The following table gives calculated values for 13 crystals of three elements: the formation energy and volume per atom, obtained with LDA in VASP 6.6.1. Of the listed quantities, the mean atomic mass is the one that does not depend on the calculations, since the formula determines it.

| crystal | structure | formation energy (eV/atom) | mean atomic mass (u) | volume per atom (Å³) |
|---|---|---|---|---|
| AlBN2 | P3m1 | -1.2978 | 16.5 | 8.051 |
| VFeO4 | Cmmm | -2.2345 | 28.5 | 8.885 |
| MgZn3O4 | Pm-3m | -2.0023 | 35.6 | 9.328 |
| Sc7BN8 | Cmmm | -1.7893 | 27.3 | 10.378 |
| GaAlN2 | Pmn2_1 | -1.2726 | 31.2 | 10.685 |
| VMoC | I-4m2 | -0.2444 | 53.0 | 11.411 |
| InMoO4 | Cmmm | -2.0976 | 45.8 | 11.741 |
| AgPtIr3 | R3m | 0.1635 | 175.9 | 14.509 |
| Ta2CuIr | I4/mmm | -0.2104 | 154.4 | 14.837 |
| HfTa3Si4 | Pmma | -0.3490 | 104.2 | 15.612 |
| Mg3Zn3P4 | P-43m | -0.2737 | 39.3 | 18.707 |
| Ce2ZrSe6 | P-3m1 | -1.4067 | 93.9 | 24.322 |
| AlIn6Sb7 | I-4m2 | -0.0828 | 112.0 | 32.956 |

On the whole, the volume per atom and the mean atomic mass rise together: where the volume per atom is larger, the mean atomic mass is mostly higher too. The trend does not hold for Ce2ZrSe6 and AgPtIr3. Although Ce2ZrSe6 has the larger volume per atom, 24.322 Å³ compared with 14.509 Å³, its mean atomic mass of 93.9 u is lower than that of AgPtIr3, 175.9 u. If we take only the 3 crystals that contain nitrogen, the mean volume per atom is 9.705 Å³. The crystals outside this group give a mean of 16.231 Å³.